### Point defects in crystals that contain titanium: maximum shift of a host atom, outward shift of the neighbours and defect formation energy

The following values of maximum shift of a host atom, outward shift of the neighbours and defect formation energy were obtained by calculation for 17 point defects in crystals that contain titanium. All calculations used PBEsol as implemented in Quantum ESPRESSO.

| crystal | crystal structure | defect | max. shift of a host atom (Å) | mean outward shift of neighbours (Å) | defect formation energy (eV) |
|---|---|---|---|---|---|
| HfTiSi2O8 | P3 | O vacancy (site 3 of 4), cell of 35 atoms | 0.3 | -0.30 | 5.83 |
| Zr3TiO8 | I-42m | O vacancy (4-fold site), cell of 23 atoms | 0.2 | -0.14 | 5.67 |
| Hf2TiSnO8 | Immm | Ti-on-Hf antisite, cell of 24 atoms | 0.1 | -0.07 | 1.63 |
| SrTiO3 | cubic perovskite | Ti-on-Sr antisite, cell of 35 atoms | 0.1 | -0.05 | 5.04 |
| HfTi2 | P-3m1 | Ti vacancy (next to 12 Ti), cell of 23 atoms | 0.1 | -0.04 | 2.17 |
| Hf2TiS6 | – | Hf vacancy, sheet, cell of 35 atoms | 0.1 | -0.03 | 8.97 |
| Ti2TaNbC4 | R3m | Ti-on-Nb antisite, cell of 32 atoms | 0.0 | -0.02 | -0.76 |
| Ti5V3Si8 | Cmmm | Si vacancy (next to 4 Si, 6 Ti and 2 V), cell of 31 atoms | 0.1 | -0.02 | 2.22 |
| HfTiN2 | P4/mmm | Hf-on-Ti antisite, cell of 32 atoms | 0.1 | 0.02 | -0.12 |
| ZrHf3Ti2N6 | P2/m | Zr-on-Hf antisite (site 1 of 2), cell of 24 atoms | 0.0 | 0.03 | -0.01 |
| ZrTi2Pb3O9 | P4mm | Pb vacancy (site 3 of 3), cell of 29 atoms | 0.1 | 0.05 | 5.02 |
| Ti3CN2 | P-3m1 | Ti vacancy (next to 6 N), cell of 23 atoms | 0.1 | 0.07 | 4.47 |
| Ti2InC | P6_3/mmc | C vacancy, cell of 31 atoms | 0.1 | 0.07 | 3.41 |
| ZrTi2N3 | P-3m1 | Ti vacancy, cell of 23 atoms | 0.1 | 0.08 | 4.13 |
| LiTiCrO4 | Imma | Cr vacancy, cell of 27 atoms | 0.2 | 0.16 | 4.41 |
| Ti3NbO8 | Cmmm | Ti vacancy (site 1 of 2), cell of 23 atoms | 0.2 | 0.17 | 9.84 |
| BaSrTi2O6 | Cm | O vacancy (site 2 of 4), cell of 29 atoms | 0.2 | 0.17 | 5.27 |

The defect formation energy ranges from -0.76 eV for the Ti-on-Nb antisite in Ti2TaNbC4 to 9.84 eV for the Ti vacancy in Ti3NbO8. As a tendency, the crystals whose defect formation energy is higher also show a larger maximum shift of a host atom.

An exception is found in the Hf vacancy in Hf2TiS6 and the Cr vacancy in LiTiCrO4: the defect formation energy of the Hf vacancy in Hf2TiS6 is higher (8.97 eV against 4.41 eV), but its maximum shift of a host atom of 0.1 Å is smaller than the 0.2 Å of the Cr vacancy in LiTiCrO4. The 8 crystals that contain oxygen have a mean defect formation energy of 5.34 eV. The others have a mean of 2.72 eV.

Each defect is neutral. Atoms added or removed are exchanged with the pure elements, and the energies refer to this.